For 9 films with (110) faces that contain selenium, mean nearest-neighbour distance and surface energy were calculated with PET-MAD-S 1.6 using UPET 0.3.1. The results are tabulated below.

```
crystal         crystal structure    film  mean nearest-neighbour distance (Å)  surface energy (J/m²)
ZnBeSe2(110)                I-42d   7.8 Å                               2.2427                  0.484
CuSe(110)             zinc blende   5.7 Å                               2.3066                  0.531
ZnSe2(110)                   Pa-3   9.0 Å                               2.4245                  0.376
HfTiSe4(110)             I4_1/amd  12.5 Å                               2.4409                  0.287
AgSe(110)             zinc blende   8.3 Å                               2.5139                  0.338
InAgSe2(110)                I-42d   6.4 Å                               2.5581                  0.346
CdSe(110)             zinc blende   6.5 Å                               2.6024                  0.403
Pb4TeSe2S(110)               P4mm   9.2 Å                               2.8959                  0.251
PbSe(110)               rock salt   6.5 Å                               3.0050                  0.598
```

PbSe(110) has the highest surface energy in the table, 0.598 J/m². The lowest surface energy, 0.251 J/m², belongs to Pb4TeSe2S(110). The surface energy and the mean nearest-neighbour distance show no clear relation in this table.